### Crystals of space group Pmmm that contain nitrogen: calculated mean nearest-neighbour distance, density and effective hole mass

Calculated mean nearest-neighbour distance, density and effective hole mass of 9 crystals of space group Pmmm that contain nitrogen are collected in the table. All values were obtained with PBE in VASP.

```
crystal    mean nearest-neighbour distance (Å)  density (g/cm³)  hole mass (mₑ)
Y2ScAl3N6                               2.2262             4.65            0.28
Sc2AlInN4                               2.1720             5.32            0.33
Y2ScInN4                                2.3555             6.00            0.34
Sc6AlInN8                               2.1928             4.77            0.37
Sc4AlGaN6                               2.1670             4.61            0.41
YScAlN3                                 2.1953             4.76            0.41
YScGaN3                                 2.2479             5.57            0.42
Y4AlInN6                                2.3318             5.93            0.42
Sc4AlInN6                               2.2096             4.95            0.44
```

Y2ScInN4 has the largest mean nearest-neighbour distance in the table, and Sc4AlGaN6 has the smallest mean nearest-neighbour distance. Crystals with a larger mean nearest-neighbour distance tend to have a higher density as well. Compared with Sc2AlInN4, Y2ScAl3N6 has a larger mean nearest-neighbour distance (2.2262 Å against 2.1720 Å) but a lower density (4.65 g/cm³ against 5.32 g/cm³), contrary to the trend.